This log entry collects the minimum direct gaps of 7 crystals that contain cadmium, calculated at the PBEsol level in ABINIT. Relaxation of the structures was done separately, with r2SCAN, ahead of these runs. For reference, the mean atomic mass is read off the formula rather than calculated.

\begin{tabular}{lrrr}
\hline
crystal & structure & minimum direct gap (eV) & mean atomic mass (u) \\
\hline
MgCdW2O8 & P2 & 3.168 & 53 \\
CdSnO3 & C2/m & 0.652 & 56 \\
Mg3ZnCd2Se3S3 & Cm & 1.593 & 58 \\
CdS & wurtzite & 1.028 & 72 \\
CdSe & wurtzite & 0.482 & 96 \\
ZnCd4Te5 & Imm2 & 0.612 & 115 \\
CdTe & wurtzite & 0.590 & 120 \\
\hline
\end{tabular}

The largest minimum direct gap in the table belongs to MgCdW2O8 (3.168 eV), the smallest minimum direct gap to CdSe (0.482 eV). As a rule, though with exceptions, the minimum direct gap is smaller in crystals whose mean atomic mass is higher. Not every pair follows the tendency. The mean atomic mass of Mg3ZnCd2Se3S3 is higher than that of CdSnO3 (58 u versus 56 u), while its minimum direct gap of 1.593 eV is larger than the 0.652 eV of CdSnO3.